Results for elemental crystals: volume per atom and density

The table below lists the volume per atom and density of 6 elemental crystals. I calculated all values with SevenNet-l3i5+D3(BJ) in SevenNet.

```
crystal        volume per atom (Å³)  density (g/cm³)
Te (P3_121)                   32.24              6.6
As (R-3m)                     21.29              5.8
Ge (P6_3/mmc)                 23.11              5.2
Se (P3_121)                   25.33              5.2
C (Ia-3)                       5.51              3.6
N (Pa-3)                      20.87              1.1
```

- The density ranges from 1.1 g/cm³ for N up to 6.6 g/cm³ for Te.
- Crystals with a higher density mostly have a larger volume per atom as well.
- Not every pair follows this. For As the density is 5.8 g/cm³ and for Se it is 5.2 g/cm³, so As has the higher density, yet the volume per atom of As, 21.29 Å³, is smaller than that of Se, 25.33 Å³.
- The density is the mean atomic mass divided by the volume per atom. With the mass in u and the volume in Å³, I multiply by 1.6605 to get g/cm³.